Crystals of four elements: calculated formation energy and volume per atom

For 16 crystals of four elements, we calculated the formation energy and volume per atom with MACE-MPA-0, using MACE 0.3.16, and the results are collected in the table below. No calculation is needed for the mean atomic mass, which follows from the formula of each crystal.

| crystal | structure | formation energy (eV/atom) | mean atomic mass (u) | volume per atom (Å³) |
|---|---|---|---|---|
| Zr2TiGeO8 | Cmm2 | −2.927 | 35.9 | 11.710 |
| SrZr3Pb2O9 | Amm2 | −2.846 | 61.3 | 15.127 |
| Sr2TiRuO6 | Fm-3m | −2.617 | 42.0 | 12.495 |
| TaNbGa2O8 | I-42d | −2.476 | 45.1 | 12.618 |
| ZrTi2Pb3O9 | Cmmm | −2.466 | 63.5 | 13.426 |
| Na2ScTa2O8 | P4/mmm | −2.378 | 44.7 | 15.112 |
| BaCaSb4O12 | P-31m | −2.092 | 47.6 | 15.126 |
| Zn3AlInO6 | R3m | −1.961 | 39.4 | 11.953 |
| Zr4HfTiN6 | Pm | −1.742 | 56.3 | 11.724 |
| K2YAgBr6 | Fm-3m | −1.653 | 75.4 | 36.029 |
| HfTi5C2N2 | C2 | −1.125 | 47.0 | 12.076 |
| Sc2GeTe2Se2 | Pmm2 | −0.996 | 82.2 | 26.766 |
| ScAlIn2N4 | P4mm | −0.559 | 44.7 | 11.697 |
| AlGa4InN6 | P3m1 | −0.550 | 42.1 | 12.174 |
| Al2GaNi4Ge | P4/mmm | −0.441 | 53.9 | 12.275 |
| Cu6B2C3O3 | Pmm2 | 0.069 | 34.8 | 10.631 |

- As a rule, though not without exceptions, a higher mean atomic mass goes along with a larger volume per atom in this set.
- An exception is Zr4HfTiN6: its mean atomic mass is higher than that of Na2ScTa2O8 (56.3 u against 44.7 u), yet its volume per atom is smaller (11.724 Å³ against 15.112 Å³).
- Of all the entries, K2YAgBr6 reaches the largest volume per atom, 36.029 Å³, whereas Cu6B2C3O3 shows the smallest, 10.631 Å³.